### The change in volume per atom and distance to the site's neighbours of magnesium-doped crystals

What follows is a table of change in volume per atom and distance to the site's neighbours for 8 magnesium-doped crystals, all of it calculated with LDA in CP2K 2026.2.

```
crystal	crystal structure	defect	change in volume (%)	mean distance to neighbours (Å)
Si5Sn	P3m1	Mg-doped, cell of 24 atoms	2.140	2.606
Si7C	Amm2	Mg-doped, cell of 32 atoms	1.402	2.534
MoSe2	P6_3/mmc	Mg-doped, cell of 24 atoms	1.315	2.593
ZnTe	wurtzite	Mg-doped, cell of 36 atoms	1.075	2.738
Ga3Sb2As	P3m1	Mg-doped, cell of 24 atoms	0.897	2.624
GaIn2SbAs2	P3m1	Mg-doped, cell of 24 atoms	0.467	2.602
CdHg3Se4	P-42m	Mg-doped, −0.5% biaxial strain in the (001) plane, cell of 32 atoms	-0.430	2.579
Si2GeC	R3m	Mg-doped, cell of 28 atoms	-3.324	2.546
```

There is no obvious pattern connecting the distance to the site's neighbours with the change in volume per atom in this set. The distances to the site's neighbours range from 2.534 Å for Mg-doped Si7C up to 2.738 Å for Mg-doped ZnTe.